Films with (100) faces: calculated ionisation energy, minimum direct gap and electron affinity

The ionisation energy, minimum direct gap and electron affinity of 17 films with (100) faces are listed below. They were computed with the unnamed code, using r2SCAN.

| crystal | crystal structure | film | ionisation energy (eV) | minimum direct gap (eV) | electron affinity (eV) |
|---|---|---|---|---|---|
| GaInSb2(100) | Pmn2_1 | 6.7 Å | 4.849 | 0.47 | 4.4 |
| Cd2SiSnP4(100) | I-4 | 11.5 Å | 5.182 | 1.12 | 4.1 |
| Ag2GeTeS2(100) | Imm2 | 6.2 Å | 5.415 | 1.12 | 4.5 |
| LaTaO4(100) | I-4m2 | 6.0 Å | 5.439 | 2.71 | 3.1 |
| TaZn2N3(100) | Cmc2_1 | 4.9 Å | 5.582 | 2.79 | 3.2 |
| MgAg2GeTe4(100) | I-42m | 6.3 Å | 5.628 | 1.68 | 4.0 |
| AlCu2BS4(100) | I-4 | 7.6 Å | 5.693 | 1.67 | 4.2 |
| LaClO(100) | P4/nmm | 10.3 Å | 5.770 | 4.75 | 1.2 |
| Sr2GaSbO6(100) | I4/m | 8.3 Å | 6.207 | 1.73 | 4.5 |
| ThSeO(100) | P4/nmm | 4.0 Å | 6.313 | 3.41 | 3.1 |
| ZrTiO4(100) | – | 10 Å, O at the surface | 6.630 | 3.07 | 3.9 |
| ZnGeO3(100) | Pnma | 7.6 Å | 6.901 | 2.15 | 4.8 |
| ZrHfO4(100) | P2_1 | 5.1 Å | 7.634 | 4.06 | 3.6 |
| ZrTi3O8(100) | Cmmm | 9.7 Å | 7.644 | 1.91 | 5.7 |
| PbO2(100) | Pbcn | 5.1 Å | 7.701 | 0.92 | 6.8 |
| SrCl2(100) | Pnnm | 6.6 Å | 7.782 | 5.86 | 1.9 |
| TiO2(100) | P2_1/c | 4.7 Å | 7.972 | 3.01 | 5.2 |

- As a tendency, the electron affinity is smaller in crystals whose minimum direct gap is larger. This does not hold for every pair.
- The tendency fails for TiO2(100) and Cd2SiSnP4(100). Of the two, TiO2(100) has the larger minimum direct gap, with 3.01 eV against 1.12 eV. But the electron affinity of TiO2(100) is larger: 5.2 eV against 4.1 eV.
- The minimum direct gap ranges from 0.47 eV for GaInSb2(100) to 5.86 eV for SrCl2(100).